## Computed band gap, ionisation energy and electron affinity for films that contain selenium

Below are band gap, ionisation energy and electron affinity of 8 films that contain selenium, calculated with PBEsol using VASP 6.6.1. Relaxation was done separately, with LDA.

```
crystal,crystal structure,film,band gap (eV),ionisation energy (eV),electron affinity (eV)
Ge3Se2O4(101),–,"7 Å, Se at the surface",0.676,5.24,4.566
CdSe(10-10),–,"11 Å, Se at the surface",1.167,5.61,4.439
TlSe(101),I4/mcm,10.3 Å,0.537,4.94,4.406
Cd3TeSe2(10-10),–,"11 Å, Te at the surface",0.772,5.01,4.238
Hg2TeSe(11-20),P3m1,6.6 Å,1.086,5.27,4.186
BiSeI(010),Pnma,8.4 Å,1.690,5.86,4.172
Cd2TeSe(11-20),P3m1,8.8 Å,1.604,5.54,3.939
Zn3Cd2Se2S3(11-20),R3m,5.9 Å,2.192,5.95,3.757
```

The largest band gap belongs to Zn3Cd2Se2S3(11-20) (2.192 eV) and the smallest to TlSe(101) (0.537 eV). A larger band gap usually goes with a higher ionisation energy. One exception is Cd3TeSe2(10-10). Its band gap is larger than that of Ge3Se2O4(101) (0.772 eV vs 0.676 eV), but its ionisation energy is lower (5.01 eV vs 5.24 eV).